## Results for crystals that contain magnesium: minimum direct gap, formation energy and volume per atom

Calculations with AM05 in SIESTA 5.4.2 gave the minimum direct gap, formation energy and volume per atom of 12 crystals that contain magnesium. These values are collected in the table. The mean atomic mass comes from the formula alone. No calculation is needed for it.

| crystal | minimum direct gap (eV) | formation energy (eV/atom) | volume per atom (Å³) | mean atomic mass (u) |
|---|---|---|---|---|
| MgSiN2 (Pna2_1) | 4.5 | -1.343 | 10.806 | 20 |
| MgO (rock salt) | 4.4 | -2.748 | 9.581 | 20 |
| MgS (rock salt) | 3.7 | -1.453 | 17.752 | 28 |
| Mg3ZnO4 (Cmmm) | 3.3 | -2.426 | 9.595 | 25 |
| LaMg2NbO6 (C2/m) | 3.1 | -2.773 | 13.578 | 38 |
| Mg4IBr7 (Cm) | 2.8 | -1.461 | 28.063 | 65 |
| MgZnO2 (Cm) | 1.9 | -2.013 | 12.040 | 30 |
| MgZn2O3 (Cmc2_1) | 1.7 | -1.938 | 11.954 | 34 |
| Mg3Zn4Se5S2 (R3m) | 1.7 | -0.874 | 23.682 | 57 |
| MgZn3O4 (Amm2) | 1.5 | -1.729 | 12.496 | 36 |
| SrMg2N2 (P4mm) | 1.4 | -0.781 | 16.486 | 33 |
| Mg2GaAgTe4 (I-42m) | 1.2 | -0.482 | 32.187 | 92 |

The minimum direct gap ranges from 1.2 eV for Mg2GaAgTe4 to 4.5 eV for MgSiN2. The mean atomic mass tends to fall as the minimum direct gap rises. It is mostly lower where the minimum direct gap is larger. Mg4IBr7 and SrMg2N2 break the tendency. With 2.8 eV, the minimum direct gap of Mg4IBr7 is larger than the 1.4 eV of SrMg2N2. Its mean atomic mass, 65 u, is higher than the 33 u of SrMg2N2.